Lattice parameter a, formation energy, band gap and density of crystals of space group I4mm that contain oxygen

For 7 crystals of space group I4mm that contain oxygen, the lattice parameter a, formation energy, band gap and density listed here come from calculations with HSE06, carried out in the unnamed code.

```
crystal       a (Å)  formation energy (eV/atom)  band gap (eV)  density (g/cm³)
LaBiTeO2     4.0491                       -1.99            1.4             7.99
BaCa3Sb2O    4.7784                       -1.75            1.4             4.30
BaSr2CaSb2O  4.9676                       -1.69            1.5             4.65
BaSr3Sb2O    5.0096                       -1.72            1.4             4.89
Y4Cu4SeS3O4  5.4177                       -2.20            2.6             5.66
SrPb3O4      5.7788                       -1.41            2.8             7.41
BaPb3O4      5.8115                       -1.41            2.8             7.53
```

As a rule, crystals with a larger lattice parameter a here also have a larger band gap, though the pattern is not without exceptions. Not every crystal follows suit. Although BaSr3Sb2O exceeds BaSr2CaSb2O in lattice parameter a, with 5.0096 Å against 4.9676 Å, its band gap of 1.4 eV is smaller than that of BaSr2CaSb2O, which is 1.5 eV.